## Table of calculated density and mean nearest-neighbour distance for crystals that contain nitrogen

The density and mean nearest-neighbour distance reported here for 13 crystals that contain nitrogen are calculated values. They were obtained with VASP, using PBEsol. The mean atomic mass depends only on the chemical formula and is therefore not a result of the calculations.

| crystal | structure | density (g/cm³) | mean atomic mass (u) | mean nearest-neighbour distance (Å) |
|---|---|---|---|---|
| In4Sb3N | Cm | 6.06 | 104.8 | 2.49 |
| Zr3Hf3CN5 | P31m | 10.52 | 74.3 | 2.26 |
| Ga4As2PN | R3m | 5.15 | 59.2 | 2.24 |
| YScGa2N4 | Cmmm | 6.00 | 41.2 | 2.22 |
| YSc4N5 | I4/mmm | 4.74 | 33.9 | 2.21 |
| Hf4Cr3N7 | C2/m | 11.12 | 69.1 | 2.12 |
| Sc2Al2InN5 | Imm2 | 5.26 | 32.9 | 2.11 |
| Ti4WN5 | Immm | 7.84 | 44.5 | 2.10 |
| SrCa3Zn2N4 | Amm2 | 3.97 | 39.5 | 2.06 |
| Ga5BSb2N4 | P3m1 | 6.09 | 54.9 | 1.97 |
| YAl7N8 | P3m1 | 3.60 | 24.4 | 1.92 |
| ScIn3B2N6 | Cm | 5.89 | 41.3 | 1.77 |
| B7Sb2N5 | I-4m2 | 5.01 | 27.8 | 1.72 |

The densities and mean atomic masses in the table are broadly correlated: crystals with a higher density mostly show a higher mean atomic mass. This trend is not followed by YScGa2N4 and Ga4As2PN. For YScGa2N4, the density is 6.00 g/cm³ and the mean atomic mass is 41.2 u, while for Ga4As2PN they are 5.15 g/cm³ and 59.2 u. Thus the density of YScGa2N4 is higher, but its mean atomic mass is lower. Ga4As2PN is less dense than YScGa2N4 even though its atoms are heavier on average. This follows from the volume per atom, which is 19.1 Å³ for Ga4As2PN and 11.4 Å³ for YScGa2N4. Another deviation is observed for Hf4Cr3N7 and In4Sb3N. The higher density is obtained for Hf4Cr3N7 (11.12 g/cm³, against 6.06 g/cm³ for In4Sb3N), but the mean atomic mass of Hf4Cr3N7, 69.1 u, is lower than the value of 104.8 u obtained for In4Sb3N. Although the atoms of In4Sb3N are heavier, In4Sb3N is the less dense of the two, because they take up more room (28.7 Å³ per atom against 10.3 Å³ for Hf4Cr3N7). Comparable values of the density are obtained for In4Sb3N and YScGa2N4 (6.06 g/cm³ and 6.00 g/cm³). Their mean atomic masses, however, are clearly different: 104.8 u for In4Sb3N and 41.2 u for YScGa2N4. The highest density in the table is found for Hf4Cr3N7, at 11.12 g/cm³, and the lowest for YAl7N8, at 3.60 g/cm³.